## Point defects in crystals that contain palladium: distance to the site's neighbours and change in volume per atom

The following table gives distance to the site's neighbours and change in volume per atom for 13 point defects in crystals that contain palladium. These are calculated values, obtained with VASP at the SCAN level.

```
crystal    crystal structure                                           defect  mean distance to neighbours (Å)  change in volume (%)
Cs4PdPtC4              P-3m1                       Ag-doped, cell of 40 atoms                             2.01                 0.686
PdPtS2                  Pmmm                                          16.7% P                             2.28                 0.081
Fe5Co4Pd              P4/mmm                                         12.5% Ru                             2.50                 2.104
Al2Pd           antifluorite                                           25% Pt                             2.53                -0.110
PdGe                    Pnma                                           25% Si                             2.61                -2.014
PdPtSi2               Pmc2_1                                           25% Ge                             2.64                 2.407
HfAlPd          half-Heusler                                           25% Ag                             2.68                 1.032
FePd                    R-3m                                           25% Mn                             2.71                 3.382
PdIr5                  P-3m1                                           25% Pt                             2.71                -0.014
Pd                       fcc                                         12.5% Ag                             2.77                 1.705
PdPt                  P4/mmm  25% Pb, −0.5% biaxial strain in the (001) plane                             2.79                 4.780
NiPdGe                P4/nmm                                           25% Fe                             2.80                -1.058
AuPd                    R-3m                       Hg-doped, cell of 32 atoms                             2.84                 0.504
```

The distance to the site's neighbours shows no clear dependence on the change in volume per atom in these results.